Calculated formation energy and band gap of crystals of space group C2/m

The following values of formation energy and band gap for 6 crystals of space group C2/m are calculated, not measured. The calculations used PBE as implemented in SIESTA. Mean atomic masses are taken from the chemical formula rather than from the calculations.

| crystal | mean atomic mass (u) | formation energy (eV/atom) | band gap (eV) |
|---|---|---|---|
| Y2Sc4AlN7 | 34.5 | -1.900 | 0.18 |
| In2O3 | 55.5 | -1.558 | 0.64 |
| Y3InN4 | 54.7 | -1.448 | 1.02 |
| Ta2Nb2VN5 | 66.9 | -1.143 | 0.00 |
| Al6Cu2Rh | 43.5 | -0.223 | 0.00 |
| TiGa6W | 81.3 | -0.128 | 0.00 |

On the whole, the formation energy tends to be lower where the band gap is larger. The tendency does not hold for Y3InN4 and Y2Sc4AlN7. Although Y3InN4 has a larger band gap (1.02 eV, against 0.18 eV for Y2Sc4AlN7), its formation energy of -1.448 eV/atom is higher than the -1.900 eV/atom of Y2Sc4AlN7.